The table below lists the gap between filled and empty levels and maximum atomic spin moment of 10 point defects in crystals that contain vanadium. All values were calculated with HSE06 in VASP. Before these calculations, the structures had been relaxed with another method, r2SCAN.

| crystal | crystal structure | defect | gap between filled and empty levels (eV) | max. spin moment of an atom (μB) |
|---|---|---|---|---|
| HfTi2VO8 | Pm | O vacancy (site 8 of 8), cell of 23 atoms | 1.633 | 1.0 |
| TiVO3 | R3c | Mn-doped, cell of 40 atoms | 0.990 | 4.5 |
| Mg2V2O7 | P-1 | 7.14% As | 1.991 | 0.9 |
| MgVO3 | Cmcm | Bi-doped, cell of 40 atoms | 2.752 | 1.0 |
| BiVO4 | I4_1/amd | Si-doped, cell of 36 atoms | 2.551 | 0.9 |
| MgV2O6 | C2/m | Mg-on-V antisite, cell of 27 atoms | 3.388 | 0.4 |
| CsVBr3 | P6_3/mmc | V vacancy, cell of 29 atoms | 0.980 | 2.6 |
| Mg2VBr6 | P-31m | 16.7% Se | 1.653 | 2.4 |
| YVO4 | I4_1/amd | Ru-doped, cell of 36 atoms | 1.804 | 0.7 |
| LiV2O5 | Pnma | W-doped, cell of 32 atoms | 0.574 | 1.8 |

Broadly, the gap between filled and empty levels moves against the maximum atomic spin moment: a larger maximum atomic spin moment mostly goes with a smaller gap between filled and empty levels. Compare Bi-doped MgVO3 with Ru-doped YVO4: the maximum atomic spin moment of Bi-doped MgVO3 is larger (1.0 μB against 0.7 μB), while its gap between filled and empty levels is larger (2.752 eV against 1.804 eV). This runs against the tendency. Another case that does not follow the tendency involves Mn-doped TiVO3 and W-doped LiV2O5. With 4.5 μB, the maximum atomic spin moment of Mn-doped TiVO3 is larger than the 1.8 μB of W-doped LiV2O5, while the gap between filled and empty levels of Mn-doped TiVO3 is larger, 0.990 eV against 0.574 eV.